Crystals that contain oxygen: minimum optical phonon frequency, mean nearest-neighbour distance, minimum direct gap and density

For 10 crystals that contain oxygen, the minimum optical phonon frequency, mean nearest-neighbour distance, minimum direct gap and density were calculated with rev-vdW-DF2 using VASP, and the results are given below.

| crystal | structure | min. optical phonon at Γ (cm⁻¹) | mean nearest-neighbour distance (Å) | minimum direct gap (eV) | density (g/cm³) |
|---|---|---|---|---|---|
| ScHO2 | Cmc2_1 | 171 | 1.5435 | 4.397 | 3.06 |
| B2CO | P3m1 | 276 | 1.5709 | 2.314 | 2.76 |
| SiCO4 | Cmmm | -681 | 1.6354 | 2.102 | 3.80 |
| VBO4 | Cmmm | -458 | 1.7330 | 0.169 | 4.17 |
| SiO2 | CdI2 type | 544 | 1.8043 | 6.223 | 3.49 |
| NiO2 | CdI2 type | 488 | 1.8774 | 0.960 | 5.10 |
| HgO | Pnma | 36 | 2.0730 | 1.405 | 10.80 |
| PtGeO2 | P4mm | -68 | 2.0756 | 0.935 | 8.92 |
| BaSnO2 | Pma2 | -217 | 2.2099 | 1.750 | 6.06 |
| BaSnO2 | P4/nmm | -150 | 2.4065 | 2.316 | 6.05 |

A larger mean nearest-neighbour distance is, as a rule, accompanied by a higher density. Compare BaSnO2 (P4/nmm) and HgO: the mean nearest-neighbour distance is 2.4065 Å for BaSnO2 (P4/nmm) and 2.0730 Å for HgO, while the density is 6.05 g/cm³ and 10.80 g/cm³. So the crystal with the larger mean nearest-neighbour distance here has the lower density. At 10.80 g/cm³, the density of HgO is the highest in the table. The lowest is that of B2CO, at 2.76 g/cm³.

Phonon frequencies listed with a minus sign are imaginary. Their presence means the structure is not stable in this form.